**Point defects in crystals that contain zinc: defect formation energy and gap between filled and empty levels**

For 13 point defects in crystals that contain zinc we computed the defect formation energy and gap between filled and empty levels with PBE in VASP 6.6.1, and the results are collected in the table.

| crystal | crystal structure | defect | defect formation energy (eV) | gap between filled and empty levels (eV) |
|---|---|---|---|---|
| ZnS | R3m | S vacancy (site 4 of 5), cell of 29 atoms | 2.0 | 2.0 |
| MgZn5S6 | Cm | S vacancy (site 1 of 6), cell of 35 atoms | 3.6 | 2.0 |
| Zn5TeC2 | P-62m | Te-on-C antisite, −2% biaxial strain in the (0001) plane, cell of 24 atoms | 0.5 | 0.0 |
| MgZn2Te3 | Pmm2 | Zn interstitial, cell of 25 atoms | 1.6 | 0.4 |
| ZnGa2Te4 | I-4 | Te-on-Zn antisite, cell of 35 atoms | 2.3 | 0.6 |
| Zn3Cd2SeS4 | R3m | Se interstitial, cell of 41 atoms | 1.9 | 0.7 |
| Cu2ZnSnS4 | I-4 | Sn-on-S antisite, cell of 32 atoms | 2.2 | 0.0 |
| CdZnS2 | P6_3mc | Cd-on-Zn antisite, cell of 32 atoms | 0.3 | 1.3 |
| ZnHgS2 | R3m | S-on-Hg antisite, cell of 28 atoms | 2.5 | 0.4 |
| Zn3Cd2PbSe6 | Cm | Cd vacancy (site 2 of 2), cell of 35 atoms | 2.1 | 0.8 |
| MgZnTeSe | P3m1 | Te interstitial, cell of 37 atoms | 1.2 | 0.7 |
| Zn5CdO6 | P3m1 | Zn interstitial, cell of 37 atoms | 1.4 | 0.0 |
| MgZn2O3 | P2/m | H interstitial, cell of 49 atoms | 1.9 | 0.0 |

The S vacancy in MgZn5S6 has the highest defect formation energy in the table, at 3.6 eV, and the Cd-on-Zn antisite in CdZnS2 has the lowest defect formation energy, at 0.3 eV. In this table the gap between filled and empty levels and the defect formation energy show no clear relation to each other.

These are neutral defects. Their energies are taken relative to the pure elements, with which atoms are exchanged.